Mean nearest-neighbour distance and band gap computed for crystals of space group I-4m2

Listed below are 20 crystals of space group I-4m2 with their mean nearest-neighbour distance and band gap, as calculated with LDA in Quantum ESPRESSO 7.5.

```
crystal     mean nearest-neighbour distance (Å)  band gap (eV)
ZrBN2Cl                                    1.78          2.581
ZrHfSi2O8                                  1.70          4.853
YScAl2N4                                   2.02          0.888
GeSb2Se4                                   2.77          0.000
Si2CO2                                     1.70          2.592
MoGeO4                                     1.92          0.000
Hg3Te2Se                                   2.72          0.000
ZnCd6S7                                    2.46          0.981
SiGe                                       2.55          0.000
SiGeSn2O8                                  1.75          1.941
CaMoSe2Cl                                  2.52          0.000
ZnHg2Te3                                   2.70          0.000
ZrTiSe4                                    2.54          0.000
Sc3Ga5N8                                   1.97          2.270
ZrSiGeSnO8                                 1.75          3.107
NbNiRuSi2                                  2.39          0.000
GaIn2As3                                   2.53          0.000
TiNiRuSi2                                  2.38          0.000
ZrNiRuSi2                                  2.41          0.000
AlB2As3                                    2.15          0.435
```

The crystals with the larger mean nearest-neighbour distance generally had the smaller band gap. An exception was ZnCd6S7: its mean nearest-neighbour distance of 2.46 Å was larger than the 1.92 Å of MoGeO4, yet its band gap, 0.981 eV, was larger than that of MoGeO4, 0.000 eV.

These calculations gave no evidence on whether all the crystals can be made, and some are known only on paper.